This table holds calculated mean nearest-neighbour distance and surface energy for 9 films that contain platinum. The method is MACE-MPA-0+D3(BJ), the program MACE 0.3.16.

| crystal | crystal structure | film | mean nearest-neighbour distance (Å) | surface energy (J/m²) |
|---|---|---|---|---|
| Ca2PtO4(100) | Pbam | 14.3 Å | 2.12 | 2.010 |
| PtSnSe(001) | P2_13 | 6.4 Å | 2.54 | 0.797 |
| Cs2Pt3Se2S2(110) | Fmm2 | 8.4 Å | 2.62 | 0.961 |
| PtI2(001) | P2_1/c | 6.7 Å | 2.62 | 0.605 |
| ZrPtSi(001) | Pnma | 15.1 Å | 2.56 | 2.813 |
| Ti2Pt2SiGe(11-20) | R3m | 6.2 Å | 2.49 | 2.265 |
| Hf2AlPt2Sb(110) | I-42d | 6.6 Å | 2.63 | 2.014 |
| YPtBi(110) | half-Heusler | 11.9 Å | 2.84 | 1.377 |
| PtSnS(001) | P2_13 | 12.2 Å | 2.48 | 1.077 |

Here the mean nearest-neighbour distance says little about the surface energy. The mean nearest-neighbour distance hardly differs between Ti2Pt2SiGe(11-20) (2.49 Å) and PtSnS(001) (2.48 Å), while the surface energy does (2.265 J/m² against 1.077 J/m²).